In this table, 12 crystals that contain selenium appear with their mean nearest-neighbour distance and formation energy. None of the numbers were measured. All were calculated with PBE in GPAW 26.7.0.

```
crystal	mean nearest-neighbour distance (Å)	formation energy (eV/atom)
Ba4Se3S (Pm-3m)	3.31	-2.0629
CsReSe4 (I4_1/amd)	2.57	-0.4300
Zr3TiSe8 (Amm2)	2.57	-1.1799
CoPdSeO (R3m)	2.09	-0.3121
PdPt2Se3 (Cmc2_1)	2.57	-0.1455
Sn5Te4Se (C2/m)	3.12	-0.3034
CrAgSeS (R3m)	2.45	-0.4220
AsSe (rock salt)	2.79	0.1145
GeSe2 (I-42d)	2.40	-0.2632
GePbSe4 (Cmmm)	2.61	0.0884
Rb2Se (antifluorite)	3.51	-1.0676
AlMo4Se8 (R3m)	2.45	-0.6392
```

Of all entries, AsSe has the highest formation energy (0.1145 eV/atom) and Ba4Se3S the lowest (−2.0629 eV/atom). Knowing the mean nearest-neighbour distance of a crystal here says little about its formation energy. Similar mean nearest-neighbour distance (2.57 Å for Zr3TiSe8, 2.61 Å for GePbSe4) goes here with a clearly different formation energy (−1.1799 eV/atom and 0.0884 eV/atom).